We calculate the change in volume per atom, distance to the site's neighbours, substitution energy and maximum gap near the Fermi level of 8 point defects in crystals that contain antimony with PBE, using VASP, and collect the results in the table below.

```
crystal     crystal structure                      defect  change in volume (%)  mean distance to neighbours (Å)  substitution energy (eV)  max. gap near the Fermi level (eV)
AlGa2SbAs2                 Cm  Ge-doped, cell of 36 atoms                 -1.25                             2.49                      0.55                               0.254
HgSb2O6                 P-31m  Si-doped, cell of 27 atoms                 -4.61                             1.82                     -1.51                               0.676
K2BiSbO6                   R3  Sn-doped, cell of 40 atoms                  0.63                             2.11                      1.80                               1.455
AlNi2SbO6                  R3  Zn-doped, cell of 40 atoms                  1.13                             2.11                      4.29                               0.841
Al3GaSb4                  R3m  In-doped, cell of 32 atoms                  1.20                             2.81                      0.17                               0.501
Ca3SbN                  Pm-3m  Te-doped, cell of 35 atoms                 -0.08                             3.49                     -0.03                               0.484
Li2AgSb                  Cmcm  Te-doped, cell of 32 atoms                 -0.04                             3.05                     -0.36                               0.213
B2SbAs                    R3m  Sn-doped, cell of 28 atoms                 -0.14                             2.25                      0.70                               0.665
```

In most cases, the crystal with the larger maximum gap near the Fermi level has the smaller distance to the site's neighbours. Compared with Si-doped HgSb2O6, Sn-doped K2BiSbO6 has a larger maximum gap near the Fermi level (1.455 eV against 0.676 eV) but a larger distance to the site's neighbours (2.11 Å against 1.82 Å), contrary to the trend. Separating the 3 crystals that contain oxygen from the rest gives mean values of maximum gap near the Fermi level of 0.991 eV and 0.423 eV, respectively. We consider neutral defects only, and the energies assume atoms exchanged with the pure elements.